For this exercise we take 15 scandium vacancies and tabulate their maximum shift of a host atom and outward shift of the neighbours, values that were calculated with MACE-MPA-0 using MACE.

```json
[
  {"crystal": "Y2Sc4O9", "crystal structure": "R3", "defect": "Sc vacancy (5-fold site), cell of 59 atoms", "max. shift of a host atom (Å)": 1.28, "mean outward shift of neighbours (Å)": 0.380},
  {"crystal": "SrSc2ZrO6", "crystal structure": "Pmc2_1", "defect": "Sc vacancy, cell of 39 atoms", "max. shift of a host atom (Å)": 0.77, "mean outward shift of neighbours (Å)": 0.255},
  {"crystal": "ScInO3", "crystal structure": "R32", "defect": "Sc vacancy, cell of 39 atoms", "max. shift of a host atom (Å)": 0.25, "mean outward shift of neighbours (Å)": 0.222},
  {"crystal": "YSc4Al2N7", "crystal structure": "Cm", "defect": "Sc vacancy (site 4 of 4), cell of 41 atoms", "max. shift of a host atom (Å)": 0.88, "mean outward shift of neighbours (Å)": 0.166},
  {"crystal": "ScInN2", "crystal structure": "C2/m", "defect": "Sc vacancy (site 2 of 2), cell of 23 atoms", "max. shift of a host atom (Å)": 0.16, "mean outward shift of neighbours (Å)": 0.161},
  {"crystal": "Sc2AlGaO6", "crystal structure": "R3", "defect": "Sc vacancy (site 2 of 2), cell of 39 atoms", "max. shift of a host atom (Å)": 0.28, "mean outward shift of neighbours (Å)": 0.157},
  {"crystal": "ScGaS3", "crystal structure": "–", "defect": "Sc vacancy, sheet, cell of 34 atoms", "max. shift of a host atom (Å)": 0.29, "mean outward shift of neighbours (Å)": 0.135},
  {"crystal": "Sc7AlN8", "crystal structure": "Cmmm", "defect": "Sc vacancy (site 2 of 3), cell of 31 atoms", "max. shift of a host atom (Å)": 0.18, "mean outward shift of neighbours (Å)": 0.123},
  {"crystal": "Sc5Al2N7", "crystal structure": "C2/m", "defect": "Sc vacancy (site 2 of 3), cell of 41 atoms", "max. shift of a host atom (Å)": 0.16, "mean outward shift of neighbours (Å)": 0.121},
  {"crystal": "ScTaO4", "crystal structure": "P2/c", "defect": "Sc vacancy, cell of 23 atoms", "max. shift of a host atom (Å)": 0.19, "mean outward shift of neighbours (Å)": 0.111},
  {"crystal": "ScCu", "crystal structure": "CsCl type", "defect": "Sc vacancy, cell of 31 atoms", "max. shift of a host atom (Å)": 0.14, "mean outward shift of neighbours (Å)": 0.090},
  {"crystal": "ScCuS2", "crystal structure": "P3m1", "defect": "Sc vacancy, cell of 35 atoms", "max. shift of a host atom (Å)": 0.09, "mean outward shift of neighbours (Å)": 0.065},
  {"crystal": "ScAl2", "crystal structure": "cubic Laves", "defect": "Sc vacancy, cell of 23 atoms", "max. shift of a host atom (Å)": 0.07, "mean outward shift of neighbours (Å)": 0.004},
  {"crystal": "ScTaB4", "crystal structure": "Pmmm", "defect": "Sc vacancy, −1.5% biaxial strain in the (001) plane, cell of 23 atoms", "max. shift of a host atom (Å)": 0.03, "mean outward shift of neighbours (Å)": -0.005},
  {"crystal": "Sc2Te2Se", "crystal structure": "P-6m2", "defect": "Sc vacancy (3-fold site), cell of 34 atoms", "max. shift of a host atom (Å)": 0.31, "mean outward shift of neighbours (Å)": -0.199}
]
```

The outward shift of the neighbours and the maximum shift of a host atom tend to rise together: where the outward shift of the neighbours is larger, the maximum shift of a host atom is usually larger too. A case that runs against it is the Sc vacancy in ScInN2, whose outward shift of the neighbours of 0.161 Å exceeds the -0.199 Å of the Sc vacancy in Sc2Te2Se, while its maximum shift of a host atom of 0.16 Å is smaller than the value for the Sc vacancy in Sc2Te2Se, 0.31 Å. The maximum shift of a host atom ranges from 0.03 Å for the Sc vacancy in ScTaB4 up to 1.28 Å for the Sc vacancy in Y2Sc4O9.